**Crystals of two elements and their Young's modulus, Debye temperature and formation energy**

Here we have 9 crystals of two elements, and for each one the table lists the Young's modulus, Debye temperature and formation energy, which we calculated with MACE-MPA-0 in MACE 0.3.16.

| crystal | Young's modulus (GPa) | elastic Debye temperature (K) | formation energy (eV/atom) |
|---|---|---|---|
| CoAg (P4/nmm) | 106 | 280.1 | 0.2207 |
| AuO2 (I4_1/amd) | 38 | 171.1 | 0.1344 |
| Zn2Al7 (P-31m) | 56 | 314.3 | 0.0165 |
| Mg2Pb (antifluorite) | 37 | 182.2 | -0.0486 |
| Na3P (ReO3 type) | 20 | 266.9 | -0.2430 |
| Mn2Al (I4/mmm) | 214 | 527.7 | -0.2645 |
| Ta3Pt (Pm-3n) | 283 | 314.5 | -0.4470 |
| LaN (rock salt) | 159 | 376.7 | -1.3805 |
| HfO2 (P4_2/mnm) | 267 | 478.1 | -3.7127 |

The formation energy spans from -3.7127 eV/atom for HfO2 up to 0.2207 eV/atom for CoAg. A crystal with a higher Debye temperature here usually has a lower formation energy, though it isn't a strict rule. Against the trend, CoAg has a higher Debye temperature than Mg2Pb, 280.1 K against 182.2 K, and a formation energy that is higher, 0.2207 eV/atom against -0.0486 eV/atom.